## The isotopically pure lattice thermal conductivity at 300 K, maximum zone-centre phonon frequency without LO shift and mean nearest-neighbour distance of crystals of space group R3m that contain phosphorus

Calculations with PET-MAD-S 1.6 in UPET provided the isotopically pure lattice thermal conductivity at 300 K, maximum zone-centre phonon frequency without LO shift and mean nearest-neighbour distance of 14 crystals of space group R3m that contain phosphorus, which are listed in the table below.

\begin{tabular}{lrrr}
\hline
crystal & lattice thermal conductivity at 300 K, single isotopes (W/(m K)) & max. phonon at Γ, no LO shift (cm⁻¹) & mean nearest-neighbour distance (Å) \\
\hline
AlBP2 & 81.12 & 711.67 & 2.080 \\
Al5As3P2 & 56.14 & 458.93 & 2.407 \\
GaAlP2 & 53.49 & 434.73 & 2.365 \\
GaIn6P7 & 38.26 & 360.97 & 2.511 \\
AlInP2 & 36.83 & 413.42 & 2.412 \\
Al3Ga2As3P2 & 36.21 & 439.68 & 2.405 \\
InSiP & 34.81 & 465.41 & 2.420 \\
Al2GaIn2P5 & 31.59 & 453.39 & 2.400 \\
Al3B2As3P2 & 31.15 & 728.41 & 2.197 \\
Al5SbAsP3 & 29.21 & 458.35 & 2.415 \\
In5As3P2 & 25.33 & 322.82 & 2.590 \\
Al3In2As3P2 & 21.92 & 434.99 & 2.464 \\
AlIn4As2P3 & 19.95 & 432.69 & 2.518 \\
In5Sb3P2 & 10.39 & 310.89 & 2.663 \\
\hline
\end{tabular}

- Among these crystals, AlBP2 has the highest isotopically pure lattice thermal conductivity at 300 K, at 81.12 W/(m K), and In5Sb3P2 the lowest, at 10.39 W/(m K).
- The table shows a tendency for the isotopically pure lattice thermal conductivity at 300 K to be lower in crystals whose mean nearest-neighbour distance is larger.
- One counterexample is GaIn6P7, whose mean nearest-neighbour distance of 2.511 Å is larger than that of Al3B2As3P2 (2.197 Å). Its isotopically pure lattice thermal conductivity at 300 K of 38.26 W/(m K) is nevertheless higher than the 31.15 W/(m K) found for Al3B2As3P2.
- Of the crystals in the table, 8 contain indium. Their mean isotopically pure lattice thermal conductivity at 300 K is 27.38 W/(m K), against 47.89 W/(m K) for the others.